**Band gap and effective electron mass across crystals that contain cadmium**

For 8 crystals that contain cadmium we have calculated the band gap and effective electron mass with PBE, and the runs were done in CP2K. The results are tabulated below. The column of mean atomic mass comes from the chemical formula, not from the calculations.

| crystal | structure | band gap (eV) | electron mass (mₑ) | mean atomic mass (u) |
|---|---|---|---|---|
| HfCd2SiO6 | Cm | 1.9 | 0.31 | 53 |
| ScZnCdCuS4 | I-4 | 1.4 | 0.33 | 52 |
| MgIn4CdO8 | F-43m | 1.2 | 0.18 | 52 |
| CdPbS2 | P3m1 | 1.2 | 0.41 | 96 |
| MgCdSn2O6 | Cm | 1.1 | 0.22 | 47 |
| Zn2Cd2HgS5 | R3m | 0.6 | 0.09 | 72 |
| Ba2Cd2BiAsF2 | P4mm | 0.5 | 0.19 | 103 |
| ZnCd7Se8 | P3m1 | 0.5 | 0.06 | 93 |

- The effective electron mass is largest for CdPbS2 (0.41 mₑ) and smallest for ZnCd7Se8 (0.06 mₑ).
- By and large, the effective electron mass rises with the band gap. Crystals whose band gap is larger tend to have an effective electron mass that is larger.
- HfCd2SiO6 goes against this: its band gap is larger than that of CdPbS2 (1.9 eV against 1.2 eV), yet its effective electron mass is smaller (0.31 mₑ against 0.41 mₑ).
- Of the crystals listed, 3 contain zinc. Their mean effective electron mass is 0.16 mₑ, whilst the others come to 0.26 mₑ.